### Crystals of space group I4/mmm: Drude plasma energy and bulk modulus

The Drude plasma energy and bulk modulus in the following table were computed in the unnamed code with PBEsol, for 9 crystals of space group I4/mmm.

```
crystal	Drude plasma energy (eV)	bulk modulus (GPa)
Nb2Mo	7.80	210.94
AlCuPd2	6.94	182.68
Al4CuW	4.41	115.92
InAu2	8.20	113.18
NbNi2Si2	3.62	209.14
TaNi2Si2	4.01	218.03
Al4CuMo	4.28	111.31
TiAl4Cu	4.08	82.58
AlCuPt2	6.81	221.06
```

Comparing the Drude plasma energy with the bulk modulus, there is no clear relation between them for this set of crystals.